### Table of volume per atom and density for crystals of space group Amm2 that contain germanium

The table lists the volume per atom and density of 11 crystals of space group Amm2 that contain germanium, calculated with PBEsol in VASP. The mean atomic mass follows directly from each formula and is not a calculated quantity.

| crystal | volume per atom (Å³) | density (g/cm³) | mean atomic mass (u) |
|---|---|---|---|
| Ca2CuGe | 23.95 | 3.749 | 54 |
| Ca2Mg2ScHfGe4 | 20.56 | 5.191 | 64 |
| Zn2Cu4SiGeSe8 | 21.14 | 5.486 | 70 |
| Zr2Si3Ge | 16.68 | 5.630 | 57 |
| Ti10SiGe5 | 15.56 | 5.801 | 54 |
| HfGe3O8 | 10.36 | 7.004 | 44 |
| Nb2Mo2Si5Ge3 | 14.44 | 7.053 | 61 |
| ZrHf2GeO8 | 10.75 | 8.355 | 54 |
| Hf2NbGeO8 | 10.76 | 8.364 | 54 |
| Ti2TaNi2PdGe3 | 14.20 | 9.333 | 80 |
| Pd5PtGe3 | 14.85 | 11.746 | 105 |

Of all entries, Pd5PtGe3 has the highest density, at 11.746 g/cm³. Ca2CuGe has the lowest, at 3.749 g/cm³. The volume per atom and the density broadly move in opposite directions across the table. Compare Pd5PtGe3 and HfGe3O8. The volume per atom is larger for Pd5PtGe3 (14.85 Å³) than for HfGe3O8 (10.36 Å³), while the density is higher for Pd5PtGe3 (11.746 g/cm³) than for HfGe3O8 (7.004 g/cm³). The mean atomic mass of Pd5PtGe3 is 105 u, that of HfGe3O8 is 44 u. Since density is mean atomic mass over volume per atom, the heavier atoms make Pd5PtGe3 denser than HfGe3O8, despite its larger volume per atom.